# Table: minimum direct gap, electron affinity and ionisation energy of films with (11-20) faces

Each row of the table is one of 12 films with (11-20) faces. The columns hold minimum direct gap, electron affinity and ionisation energy, and these were computed in the unnamed code with r2SCAN+D4. The atomic positions and cell shapes had already been relaxed with r2SCAN. The present calculations start from those structures.

```
crystal            crystal structure    film  minimum direct gap (eV)  electron affinity (eV)  ionisation energy (eV)
MgZnSe2(11-20)                  P3m1   8.3 Å                      3.0                    3.32                   6.301
Be4CdSe2S3(11-20)                R3m   5.4 Å                      2.9                    3.49                   6.379
Zn2BeSe2S(11-20)                P3m1   5.7 Å                      2.8                    3.62                   6.173
ZnSe(11-20)                 wurtzite   8.1 Å                      2.7                    3.45                   6.135
CaSb2O6(11-20)                 P-31m  10.6 Å                      2.5                    4.98                   7.490
ZnHgTeSe(11-20)                 P3m1   4.3 Å                      2.4                    3.38                   5.798
Al2In2P3N(11-20)                P3m1   3.8 Å                      2.4                    3.42                   5.799
MgS2(11-20)                     R-3m  15.9 Å                      1.5                    3.93                   5.328
HgZnTe2(11-20)                   R3m   6.7 Å                      1.4                    3.90                   5.295
GaInAs2(11-20)                   R3m  12.5 Å                      1.1                    4.05                   5.117
Cd3SeS2(11-20)                 P-3m1   7.7 Å                      0.6                    4.74                   5.351
GaInBiAs(11-20)                  R3m  11.0 Å                      0.6                    4.01                   4.581
```

On the whole, a higher ionisation energy goes with a larger minimum direct gap in this table. A few crystals may not follow this. Not every pair fits. Compare CaSb2O6(11-20) (ionisation energy 7.490 eV, minimum direct gap 2.5 eV) with MgZnSe2(11-20) (ionisation energy 6.301 eV, minimum direct gap 3.0 eV). The ionisation energy is higher for CaSb2O6(11-20), and yet the minimum direct gap is smaller. The highest ionisation energy in this set belongs to CaSb2O6(11-20), and the lowest ionisation energy belongs to GaInBiAs(11-20). Their values are 7.490 eV and 4.581 eV. Of the crystals in the table, 3 contain indium. These have a mean ionisation energy of 5.166 eV. The other crystals have a mean of 6.028 eV.